**Debye temperature and elastic constant C11 computed for crystals that contain oxygen**

For 15 crystals that contain oxygen, the Debye temperature and elastic constant C11 were calculated at the PET-MAD-S 1.6 level using UPET. The results are collected in the following table.

| crystal | elastic Debye temperature (K) | C11 (GPa) |
|---|---|---|
| MoPbO3 (cubic perovskite) | 357.4 | 294.4 |
| CaIn2O4 (spinel) | 378.4 | 166.4 |
| Cu2PdO4 (I4_1/a) | 425.3 | 255.5 |
| NiO (rock salt) | 429.2 | 284.7 |
| Ba2TaInO6 (P4/mmm) | 457.1 | 303.9 |
| Sr3P2O8 (R-3m) | 461.4 | 157.2 |
| ScInO3 (P6_3/mmc) | 487.6 | 270.1 |
| RuWO4 (P-42_1m) | 500.9 | 310.6 |
| SrMoO3 (cubic perovskite) | 508.1 | 311.3 |
| Li8SnO6 (P6_3cm) | 582.6 | 130.6 |
| ZrSiO (P4/nmm) | 631.9 | 294.8 |
| ZrO2 (fluorite) | 688.8 | 569.1 |
| BPO4 (I-4) | 707.3 | 147.8 |
| Sr2VAlO6 (P4/mmm) | 718.0 | 326.1 |
| Li8TiO6 (P6_3cm) | 773.7 | 151.3 |

Reading down the Debye temperature column, the highest value is that of Li8TiO6, 773.7 K, and the lowest value is that of MoPbO3, 357.4 K. Knowing the Debye temperature of a crystal in this table says little about its elastic constant C11.